The calculations used PBEsol as implemented in FLEUR. They were carried out for 13 crystals of three elements. The table gives the resulting minimum direct gaps. The geometries come from a prior relaxation with HSE06. Unlike the other columns, the mean atomic mass is fixed by the formula.

| crystal | structure | minimum direct gap (eV) | mean atomic mass (u) |
|---|---|---|---|
| MgPb2S3 | Immm | 1.21 | 89 |
| AlInAs2 | P3m1 | 0.51 | 73 |
| SrHfO3 | R-3c | 4.06 | 63 |
| MgGeAs2 | I-42d | 0.68 | 62 |
| AlAgO2 | P6_3/mmc | 2.56 | 42 |
| YGaO3 | cubic perovskite | 3.42 | 41 |
| ScGa3N4 | P-43m | 2.48 | 39 |
| Sc2ZnO4 | R3m | 2.93 | 31 |
| AlCuO2 | R-3m | 2.51 | 31 |
| GaBN2 | P-4m2 | 3.51 | 27 |
| MgNiO3 | R-3 | 1.27 | 26 |
| ScAlN2 | P4/mmm | 0.61 | 25 |
| Li4BrN | R-3m | 1.88 | 20 |

In this table, the mean atomic mass does not follow the minimum direct gap in any clear way. Sorted by minimum direct gap, the table starts with AlInAs2 at 0.51 eV. It ends with SrHfO3 at 4.06 eV.